Computed values of band gap and volume per atom for crystals that contain yttrium

In the table that follows, 9 crystals that contain yttrium are listed together with their band gap and volume per atom, as calculated with PBE in CP2K.

```
crystal               band gap (eV)  volume per atom (Å³)
YAlIr (Imma)                  0.000                 18.47
Y2PtSnO6 (R-3)                0.000                 14.38
YAuPb (half-Heusler)          0.000                 26.88
YRe2SiB (Cmcm)                0.000                 16.13
Cs2YTa2O8 (P4/mmm)            0.000                 17.58
Y3NbO7 (Cmmm)                 2.640                 13.66
YN (zinc blende)              2.069                 18.45
Y2TeO2 (I4/mmm)               1.075                 19.46
Y2InPdSi4 (P4/mmm)            0.000                 18.94
```

The volume per atom ranges from 13.66 Å³ for Y3NbO7 to 26.88 Å³ for YAuPb. Within this set of crystals, the volume per atom shows no evident dependence on the band gap. Averaged over the 4 crystals that contain oxygen, the volume per atom amounts to 16.27 Å³. For the rest of the table the corresponding mean is 19.77 Å³.